Below are PBEsol values of change in volume per atom and density of states near the Fermi level for 12 niobium-doped crystals, all calculated with GPAW 26.7.0.

```
crystal   crystal structure                      defect  change in volume (%)  DOS within 0.4 eV of the Fermi level (states/eV per atom)
SrScB4C4               P4/m  Nb-doped, cell of 40 atoms                  -1.3                                                        0.1
MoSiGe                 I4mm  Nb-doped, cell of 27 atoms                   0.9                                                        0.2
WSiGe                  I4mm  Nb-doped, cell of 27 atoms                   0.7                                                        0.2
TaSiAs               P4/nmm  Nb-doped, cell of 24 atoms                   0.0                                                        0.2
ZrGa3                I4/mmm  Nb-doped, cell of 36 atoms                  -1.0                                                        0.3
ZrSi2                  Cmcm  Nb-doped, cell of 30 atoms                  -1.1                                                        0.3
WGe2                 I4/mmm  Nb-doped, cell of 27 atoms                   0.6                                                        0.3
ZrTi3Si8                 Cm  Nb-doped, cell of 24 atoms                   0.5                                                        0.3
TaC               rock salt  Nb-doped, cell of 32 atoms                   0.0                                                        0.3
Hf2S               P6_3/mmc  Nb-doped, cell of 24 atoms                  -0.9                                                        0.5
VC                rock salt  Nb-doped, cell of 32 atoms                   1.8                                                        0.5
TaRu                   R-3m  Nb-doped, cell of 32 atoms                  -0.1                                                        1.1
```

No clear trend connects density of states near the Fermi level with change in volume per atom in this set.